## Comparison of maximum atomic spin moment, lattice parameter a, Young's modulus and transverse speed of sound across crystals of the Cu3Au type

The values of maximum atomic spin moment, lattice parameter a, Young's modulus and transverse speed of sound shown here for 7 crystals of the Cu3Au type come from PBEsol calculations carried out in Quantum ESPRESSO.

<table>
<tr><th>crystal</th><th>max. spin moment of an atom (μB)</th><th>a (Å)</th><th>Young's modulus (GPa)</th><th>transverse speed of sound (km/s)</th></tr>
<tr><td>FeNi3</td><td>2.862</td><td>3.4878</td><td>285.1</td><td>3.489</td></tr>
<tr><td>FeCo3</td><td>2.569</td><td>3.4885</td><td>270.8</td><td>3.359</td></tr>
<tr><td>Co3Au</td><td>1.781</td><td>3.6471</td><td>278.0</td><td>2.905</td></tr>
<tr><td>ZnNi3</td><td>0.453</td><td>3.5184</td><td>201.5</td><td>2.866</td></tr>
<tr><td>AuRh3</td><td>0.109</td><td>3.8589</td><td>262.0</td><td>2.597</td></tr>
<tr><td>TaFe3</td><td>1.112</td><td>3.6271</td><td>219.7</td><td>2.595</td></tr>
<tr><td>Fe3Pt</td><td>2.684</td><td>3.6776</td><td>150.2</td><td>2.126</td></tr>
</table>

The transverse speed of sound ranges from 2.126 km/s for Fe3Pt up to 3.489 km/s for FeNi3. A higher transverse speed of sound tends to go with a higher Young's modulus, although not in every case.

One exception is FeCo3 against Co3Au: FeCo3 has the higher transverse speed of sound (3.359 km/s against 2.905 km/s), yet its Young's modulus is lower, at 270.8 GPa compared with 278.0 GPa. The transverse speed of sound of Co3Au and of ZnNi3 is nearly identical, at 2.905 km/s and 2.866 km/s, yet the Young's modulus is 278.0 GPa for Co3Au and 201.5 GPa for ZnNi3.